Using the unnamed code at the r2SCAN level, we computed the surface energy and mean nearest-neighbour distance of 11 films with (001) faces. The table collects these results.

| crystal | crystal structure | film | surface energy (J/m²) | mean nearest-neighbour distance (Å) |
|---|---|---|---|---|
| AlAu2(001) | I4/mmm | 8.7 Å | 1.339 | 2.7179 |
| ZnSnO3(001) | C2/m | 17.6 Å | 0.788 | 1.9493 |
| Si2C(001) | Fd-3m | 4.0 Å | 0.652 | 1.9730 |
| LiNbO3(001) | C2/c | 14.7 Å | 2.315 | 1.8817 |
| HfO2(001) | rutile | 8.0 Å | 2.248 | 1.9958 |
| CuAgSn(001) | I4/mmm | 6.4 Å | 0.462 | 2.6842 |
| TiSi2(001) | Fddd | 4.2 Å | 1.915 | 2.4590 |
| CdO(001) | P4_2/mnm | 7.2 Å | 1.061 | 2.1132 |
| RuS2(001) | Pnnm | 19.8 Å | 1.578 | 2.2475 |
| Al2Co(001) | I4/mmm | 8.3 Å | 1.828 | 2.4728 |
| ScN(001) | rock salt | 13.4 Å | 1.365 | 2.2053 |

The surface energy ranges from 0.462 J/m² for CuAgSn(001) to 2.315 J/m² for LiNbO3(001). In this table the mean nearest-neighbour distance and the surface energy show no clear relation to each other. Si2C(001) (1.9730 Å) and HfO2(001) (1.9958 Å) are close in mean nearest-neighbour distance, yet they stand well apart in surface energy, at 0.652 J/m² and 2.248 J/m².